Point defects in crystals that contain nickel: density of states near the Fermi level and maximum atomic spin moment

We ran PBE in FLEUR on 7 point defects in crystals that contain nickel. What came out is the density of states near the Fermi level and maximum atomic spin moment you see in the table.

| crystal | crystal structure | defect | DOS within 0.4 eV of the Fermi level (states/eV per atom) | max. spin moment of an atom (μB) |
|---|---|---|---|---|
| Ni3Pt | Cu3Au type | Ag-doped, cell of 32 atoms | 1.5 | 0.701 |
| Co3Ni2Cu | P-3m1 | 16.7% Fe | 1.1 | 2.567 |
| FeNi4Ru3 | R-3m | 25% Co | 1.3 | 2.670 |
| Fe5Ni4Pt | P2/m | 25% Cu | 0.8 | 2.742 |
| CoNiCu | P3m1 | 25% Fe | 1.0 | 2.748 |
| Fe2NiPt | Cmmm | 25% Co | 0.8 | 2.784 |
| MnFeNi2 | P4/mmm | 25% Cu | 0.9 | 3.292 |

The maximum atomic spin moment runs from 0.701 μB for Ag-doped Ni3Pt up to 3.292 μB for MnFeNi2 with 25% Cu. Now compare the maximum atomic spin moment with the density of states near the Fermi level. A larger maximum atomic spin moment mostly comes with a lower density of states near the Fermi level. The trend isn't perfect. Compare MnFeNi2 with 25% Cu with Fe5Ni4Pt with 25% Cu. Maximum atomic spin moment: 3.292 μB and 2.742 μB. Density of states near the Fermi level: 0.9 states/eV per atom and 0.8 states/eV per atom. So MnFeNi2 with 25% Cu has the larger maximum atomic spin moment, but its density of states near the Fermi level is higher. Mean maximum atomic spin moment: 2.872 μB for the 4 crystals that contain iron, 2.005 μB for the others.